### Calculated ionisation energy, electron affinity and band gap of sheets that contain selenium

The table below lists the ionisation energy, electron affinity and band gap of 15 sheets that contain selenium, all calculated with PBE in GPAW 26.7.0 with local orbitals. Structural relaxation had been carried out beforehand with PBEsol, and these structures were used without change.

| crystal | ionisation energy (eV) | electron affinity (eV) | band gap (eV) |
|---|---|---|---|
| Sc2Te2Se | 5.1 | 4.9 | 0.146 |
| ZrHf2Se6 | 5.4 | 5.0 | 0.333 |
| Hf2Se3S | 5.5 | 5.1 | 0.442 |
| ZrHf2Se4S2 | 5.6 | 5.1 | 0.454 |
| Zr2Hf2Se3S5 | 5.8 | 5.3 | 0.582 |
| ZrHf2Se2S4 | 5.8 | 5.2 | 0.674 |
| ZrHfSeS3 | 6.0 | 5.3 | 0.675 |
| BiSb3Te4Se2 | 4.8 | 4.1 | 0.763 |
| HgBiSeS2 | 5.0 | 4.2 | 0.789 |
| ZrHf2SeS5 | 6.0 | 5.2 | 0.818 |
| BiSb3Te2Se4 | 5.3 | 4.4 | 0.888 |
| BiSbTeSe2 | 5.3 | 4.4 | 0.910 |
| Bi2Te2Se | 5.2 | 4.2 | 0.961 |
| HgSbSeS2 | 5.7 | 4.7 | 1.042 |
| NbHgSeS2 | 5.9 | 4.5 | 1.345 |

Crystals with a higher ionisation energy tend to have a larger electron affinity as well. An example of an exception is provided by NbHgSeS2 and Hf2Se3S. The ionisation energy is higher for NbHgSeS2 (5.9 eV) than for Hf2Se3S (5.5 eV), but the electron affinity is smaller for NbHgSeS2, at 4.5 eV against 5.1 eV.